Calculated values of outward shift of the neighbours and defect formation energy across point defects in crystals that contain bismuth

The table below lists the calculated outward shift of the neighbours and defect formation energy of 12 point defects in crystals that contain bismuth. All values were obtained with SevenNet-0 in SevenNet.

| crystal | crystal structure | defect | mean outward shift of neighbours (Å) | defect formation energy (eV) |
|---|---|---|---|---|
| CuBiSeO | P4/nmm | Cu vacancy, cell of 31 atoms | -0.040 | -0.3 |
| InBiH6 | P4/mmm | Bi vacancy, cell of 31 atoms | 0.044 | -0.4 |
| Ba2TaBiO6 | I4/m | Ba vacancy, cell of 29 atoms | 0.115 | 6.2 |
| Bi2Sb4Te9 | – | Te vacancy (site 8 of 9), sheet, cell of 29 atoms | 0.190 | 0.7 |
| LiBiSe2 | R-3m | Li-on-Bi antisite, cell of 28 atoms | -0.049 | -0.5 |
| TaNb2BiO10 | Amm2 | O vacancy (site 2 of 6), cell of 27 atoms | 0.070 | -1.1 |
| Li5Bi | R32 | Li vacancy (next to 3 Bi and 9 Li), cell of 23 atoms | -0.050 | 0.1 |
| AlGa2Bi3 | P3m1 | Al vacancy, cell of 23 atoms | -0.301 | 0.8 |
| BiSbTe3 | – | Sb vacancy, sheet, cell of 19 atoms | 0.144 | 0.9 |
| Na2NbBiO6 | R3 | O vacancy (site 1 of 2), cell of 29 atoms | -0.030 | 0.2 |
| Bi2Se3O10 | C2/c | Se vacancy (4-fold site), cell of 29 atoms | -0.813 | 4.7 |
| Rh2Bi | antifluorite | Rh vacancy, cell of 23 atoms | -0.179 | -0.2 |

The outward shift of the neighbours ranges from -0.813 Å for the Se vacancy in Bi2Se3O10 up to 0.190 Å for the Te vacancy in Bi2Sb4Te9. The outward shift of the neighbours does not follow the defect formation energy in any evident way across this set. Of the entries, 3 crystals contain selenium, and their mean outward shift of the neighbours is -0.301 Å, whereas the remaining crystals average 0.000 Å.

Energies of the neutral defects are given relative to the pure elements, with which atoms are exchanged.